The following table summarises the change in volume per atom, substitution energy and distance to the site's neighbours of 9 point defects in crystals that contain antimony, each calculated with MACE-MPA-0 as implemented in MACE.

| crystal | crystal structure | defect | change in volume (%) | substitution energy (eV) | mean distance to neighbours (Å) |
|---|---|---|---|---|---|
| Al5InSb6 | C222 | Zn-doped, cell of 24 atoms | 0.2 | 0.158 | 2.6771 |
| GeSb2Te4 | R-3m | I-doped, cell of 28 atoms | 1.9 | -0.506 | 3.3096 |
| Al2GaInSb4 | Cm | Pb-doped, cell of 32 atoms | 0.7 | 0.647 | 2.9312 |
| Sb4Te4SeS | P1 | I-doped, cell of 30 atoms | 3.2 | -0.344 | 3.2971 |
| In3SbP2 | P3m1 | Ge-doped, +2% biaxial strain in the (0001) plane, cell of 24 atoms | -1.1 | 0.266 | 2.6255 |
| BaZnSnSb2 | Cmc2_1 | S-doped, cell of 30 atoms | -0.5 | -0.901 | 3.1932 |
| AlIn2SbP2 | P3m1 | Se-doped, cell of 24 atoms | 1.1 | -0.230 | 2.7001 |
| In3SbAs2 | I-4m2 | Ge-doped, cell of 30 atoms | -1.4 | 0.417 | 2.6466 |
| Ga2SbAs | P-4m2 | Te-doped, cell of 32 atoms | 0.2 | -0.237 | 2.7440 |

Of all entries, I-doped GeSb2Te4 shows the largest distance to the site's neighbours, at 3.3096 Å, while Ge-doped In3SbP2 shows the smallest distance to the site's neighbours, at 2.6255 Å. In most cases, a larger distance to the site's neighbours goes together with a larger change in volume per atom.

A comparison of S-doped BaZnSnSb2 with Se-doped AlIn2SbP2 runs against this tendency: S-doped BaZnSnSb2 has a larger distance to the site's neighbours (3.1932 Å against 2.7001 Å), and yet its change in volume per atom, -0.5 %, is smaller than the 1.1 % of Se-doped AlIn2SbP2. If the table is split into the 5 crystals that contain indium and the others, the mean distance to the site's neighbours is 2.7161 Å for the first group and 3.1360 Å for the second. Each defect is neutral, and its energy is computed for atoms exchanged with the pure elements.